Distance to the site's neighbours and change in volume per atom of selected lanthanum-doped crystals

All values below are calculated results, not measurements: distance to the site's neighbours and change in volume per atom of 7 lanthanum-doped crystals, obtained with PBE using VASP.

```
crystal     crystal structure                      defect  mean distance to neighbours (Å)  change in volume (%)
Ba2ZrTiO6                P4mm  La-doped, cell of 40 atoms                            2.331                 4.738
CaF2                 fluorite  La-doped, cell of 24 atoms                            2.496                 3.694
ZrSiC2                 P6_3mc  La-doped, cell of 32 atoms                            2.362                 2.097
YSb                 rock salt  La-doped, cell of 32 atoms                            3.174                 1.103
SrCa2MgSi2             P2_1/c  La-doped, cell of 24 atoms                            3.332                 0.590
Ba2SrZr3O9             P4/mmm  La-doped, cell of 30 atoms                            2.932                -0.199
K                         bcc  La-doped, cell of 32 atoms                            4.420                -2.450
```

Sorting by change in volume per atom roughly reverses the order by distance to the site's neighbours, with a larger change in volume per atom usually meaning a smaller distance to the site's neighbours. La-doped CaF2 goes against this: its change in volume per atom is larger than that of La-doped ZrSiC2 (3.694 % against 2.097 %), yet its distance to the site's neighbours is larger (2.496 Å against 2.362 Å).